We calculated the band gap and effective electron mass of 7 sheets that contain sulfur with LDA, using SIESTA, and collected the results in the table below. All calculations used structures previously relaxed with PBE+D3(BJ).

```
crystal	form	band gap (eV)	electron mass (mₑ)
GaIn3Se3S	2 layers	0.994	0.15
In4TeSeS2	2 layers	0.988	0.16
GaInS2	4 layers	0.864	0.19
Hf2SeS3	2 layers	0.622	0.38
HfS2	5 layers	0.839	0.43
GaS	4 layers	1.641	0.43
Pd3P2S8	3 layers	1.429	1.63
```

- The values gave no indication of a clear link between the band gap and the effective electron mass.
- Among these crystals, the band gap was largest for GaS, with 1.641 eV, and smallest for Hf2SeS3, with 0.622 eV.
- The mean band gap was 0.868 eV among the 3 crystals that contain selenium and 1.193 eV among the others.